Below are G0W0@PBE values of band gaps for 6 crystals of space group P31m, obtained with VASP 6.6.1. Structures were relaxed beforehand with PBE. The mean atomic mass requires no calculation beyond the formula.

```
crystal     band gap (eV)  mean atomic mass (u)
Si5Sn                 0.7                    43
Si5Ge                 0.9                    36
Si2GePb3C6            1.0                    69
Al2In3BN6             1.4                    41
ScAl2In3N6            1.9                    44
MgZn5O6               2.3                    37
```

Sorting by mean atomic mass reveals no consistent pattern in the band gap. The mean band gap is 0.9 eV for the 3 crystals that contain silicon and 1.9 eV for all others. Extremes of band gap: MgZn5O6 at 2.3 eV and Si5Sn at 0.7 eV.